We calculated the lattice parameter c, minimum direct gap and volume per atom of 11 crystals of space group I-42m that contain phosphorus with LDA in GPAW, and the results are listed below. In general, LDA gives slightly too small volumes and therefore slightly too high densities.

```json
[
  {"crystal": "In4SbP3", "c (Å)": 11.9120, "minimum direct gap (eV)": 0.2, "volume per atom (Å³)": 26.6},
  {"crystal": "In4AsP3", "c (Å)": 11.7352, "minimum direct gap (eV)": 0.4, "volume per atom (Å³)": 25.3},
  {"crystal": "AlIn3P4", "c (Å)": 11.4251, "minimum direct gap (eV)": 1.2, "volume per atom (Å³)": 23.4},
  {"crystal": "Al4As3P", "c (Å)": 11.1680, "minimum direct gap (eV)": 1.3, "volume per atom (Å³)": 21.8},
  {"crystal": "Ga4As3P", "c (Å)": 11.1612, "minimum direct gap (eV)": 0.8, "volume per atom (Å³)": 21.7},
  {"crystal": "Ga3InP4", "c (Å)": 11.0446, "minimum direct gap (eV)": 1.3, "volume per atom (Å³)": 21.1},
  {"crystal": "Al3InP4", "c (Å)": 11.0376, "minimum direct gap (eV)": 1.6, "volume per atom (Å³)": 21.1},
  {"crystal": "Al4AsP3", "c (Å)": 10.9685, "minimum direct gap (eV)": 1.4, "volume per atom (Å³)": 20.6},
  {"crystal": "AlGa3P4", "c (Å)": 10.8720, "minimum direct gap (eV)": 1.5, "volume per atom (Å³)": 20.1},
  {"crystal": "NiSi3P4", "c (Å)": 10.2976, "minimum direct gap (eV)": 0.5, "volume per atom (Å³)": 17.0},
  {"crystal": "NaAg2PS4", "c (Å)": 9.3859, "minimum direct gap (eV)": 1.9, "volume per atom (Å³)": 20.9}
]
```

No crystal here goes above the minimum direct gap of NaAg2PS4, which is 1.9 eV, or below that of In4SbP3, which is 0.2 eV. The minimum direct gap and the lattice parameter c mostly pull in opposite directions here: a larger minimum direct gap usually comes with a smaller lattice parameter c. Not all crystals follow this pattern. The minimum direct gap is larger for Al4As3P (1.3 eV) than for NiSi3P4 (0.5 eV), whereas the lattice parameter c of Al4As3P (11.1680 Å) is larger than that of NiSi3P4 (10.2976 Å).